**Calculated basal-plane Drude plasma energy, density and c-axis product of resistivity and mean free path for crystals of space group P-3m1**

Here we look at 10 crystals of space group P-3m1. For each one, the table gives the basal-plane Drude plasma energy, density and c-axis product of resistivity and mean free path, calculated with r2SCAN using the unnamed code.

```
crystal,basal-plane Drude plasma energy (eV),density (g/cm³),c-axis product of resistivity and mean free path (×10⁻¹⁶ Ω m²)
Ta2NbC3,7.7,12.18,7.96
Al2CuRu3,5.0,8.92,9.60
In3Rh2,5.8,9.54,12.37
TiCuS2,4.6,4.79,41.46
Zr2CN,3.7,6.88,8.47
In2Au2Sn,8.3,10.37,10.61
Hf2TiSi3,2.3,7.45,31.11
Ru3Si2,6.6,8.62,7.52
CuAuSn2,8.3,10.02,11.90
Ir3Si2,6.8,14.90,15.25
```

The density spans a range from 4.79 g/cm³ for TiCuS2 up to 14.90 g/cm³ for Ir3Si2. These are the lowest and highest values in the table. In this table, a higher basal-plane Drude plasma energy mostly comes with a higher density. We should read this as a tendency, since not every pair of crystals follows it. We can see an exception when we compare CuAuSn2 with Ir3Si2. CuAuSn2 has the higher basal-plane Drude plasma energy (8.3 eV against 6.8 eV), and yet its density of 10.02 g/cm³ is lower than the 14.90 g/cm³ of Ir3Si2.